For each of 12 crystals that contain selenium, the band gap and mean nearest-neighbour distance were calculated with vdW-DF3-opt1 using Quantum ESPRESSO 7.5 and are given in the table below.

| crystal | band gap (eV) | mean nearest-neighbour distance (Å) |
|---|---|---|
| Cd2HgSe3 (P3m1) | 0.00 | 2.64 |
| Al2GaAg3Se6 (C2) | 0.30 | 2.47 |
| BiSbTeSe2 (Cm) | 0.24 | 2.93 |
| Cu2Se (Pn-3m) | 1.69 | 2.23 |
| GeSb2Se4 (I-4m2) | 0.00 | 2.81 |
| HgSe (P3_221) | 0.65 | 2.55 |
| Cu8SeO3 (F-43m) | 0.79 | 1.88 |
| HgSe (zinc blende) | 0.00 | 2.67 |
| Ga2TeSeS (Cc) | 1.58 | 2.39 |
| Sc2GeSe (R-3m) | 0.00 | 2.70 |
| HgSe (rock salt) | 0.00 | 2.86 |
| CaMg3Se4 (Cm) | 2.47 | 2.59 |

For the 4 crystals that contain mercury, the mean band gap is 0.16 eV, compared with 0.88 eV for the others. As a rule, the mean nearest-neighbour distance is smaller for the crystals whose band gap is larger. BiSbTeSe2 departs from the tendency relative to Cd2HgSe3: a larger band gap (0.24 eV against 0.00 eV) with a larger mean nearest-neighbour distance (2.93 Å against 2.64 Å).